For 8 films with (11-20) faces, the work function and density of states near the Fermi level given below were obtained from revPBE calculations performed in VASP. Structural relaxation preceded the calculations and was carried out with PBEsol.

| crystal | crystal structure | film | work function (eV) | DOS within 0.2 eV of the Fermi level (states/eV per atom) |
|---|---|---|---|---|
| FeCo2(11-20) | P-3m1 | 6.2 Å | 4.16 | 1.081 |
| PdPtTe2(11-20) | R3m | 8.0 Å | 4.67 | 0.680 |
| Ge2As3P5(11-20) | – | 9 Å, Ge at the surface | 4.65 | 0.543 |
| TaN(11-20) | WC type | 7.3 Å | 4.32 | 0.525 |
| Si2As3P5(11-20) | – | 9 Å, Si at the surface | 4.89 | 0.523 |
| PtTe2(11-20) | CdI2 type | 10.1 Å | 4.68 | 0.466 |
| Si2GeC(11-20) | R3m | 5.3 Å | 4.89 | 0.464 |
| VGaC2(11-20) | P3m1 | 8.4 Å | 3.95 | 0.369 |

Among the entries, the highest density of states near the Fermi level belongs to FeCo2(11-20), at 1.081 states/eV per atom, and the lowest to VGaC2(11-20), at 0.369 states/eV per atom. The work function shows no systematic dependence on the density of states near the Fermi level among these crystals.